Here we look at 10 crystals of space group Amm2. For each one, the table gives the density and formation energy, calculated with PBE using the unnamed code.

| crystal | density (g/cm³) | formation energy (eV/atom) |
|---|---|---|
| Mg5Zn2Al | 2.973 | -0.017 |
| Ni3PtSi2Ge2 | 8.889 | -0.330 |
| AlGaIn2P4 | 3.977 | -0.368 |
| TiNb5AlRu7 | 9.556 | -0.385 |
| Mg3CdCu4O8 | 4.957 | -1.328 |
| MgZn2CdO4 | 4.934 | -1.574 |
| Be3CdO4 | 4.371 | -2.055 |
| LaTaPb2O6 | 7.391 | -2.250 |
| CaTi2PbTeO5 | 5.190 | -2.309 |
| CaTi2PbSO5 | 4.989 | -2.455 |

The density spans a range from 2.973 g/cm³ for Mg5Zn2Al up to 9.556 g/cm³ for TiNb5AlRu7. These are the lowest and highest values in the table. The density and the formation energy show no clear connection in these results. For Mg3CdCu4O8 the density is 4.957 g/cm³, and for CaTi2PbSO5 it is 4.989 g/cm³, which is very close. The formation energy of the two is not close at all: -1.328 eV/atom compared with -2.455 eV/atom.